Elastic constant C44, longitudinal speed of sound, elastic constant C13 and formation energy of crystals that contain zirconium

Calculations with PET-OMat-S in UPET were performed for 8 crystals that contain zirconium, and the resulting elastic constant C44, longitudinal speed of sound, elastic constant C13 and formation energy are collected in the table below.

```
crystal,C44 (GPa),longitudinal speed of sound (km/s),C13 (GPa),formation energy (eV/atom)
Zr2Nb2MoC5 (R-3m),183.79,7.977,172,-0.5578
ZrSi2C3 (I-4m2),30.78,7.899,122,-0.0476
Zr3V2CN4 (R-3m),144.36,7.822,153,-1.3382
ZrVN2 (P-6m2),75.42,7.663,156,-1.2802
Zr4VN5 (R-3m),159.84,7.633,172,-1.6267
ZrHfNbN3 (P3m1),172.80,6.569,203,-1.5370
ZrTaAlC (P6_3mc),107.27,5.875,86,-0.6449
ZrGe5Pb4 (I-4),6.58,2.669,36,0.3018
```

ZrGe5Pb4 is found to have the highest formation energy in the table (0.3018 eV/atom), while Zr4VN5 has the lowest (-1.6267 eV/atom). Crystals with a higher elastic constant C13 mostly have a lower formation energy. An exception is found in Zr2Nb2MoC5 and Zr3V2CN4: Zr2Nb2MoC5 has the higher elastic constant C13 of the two (172 GPa against 153 GPa), yet its formation energy is higher than that of Zr3V2CN4 (-0.5578 eV/atom against -1.3382 eV/atom).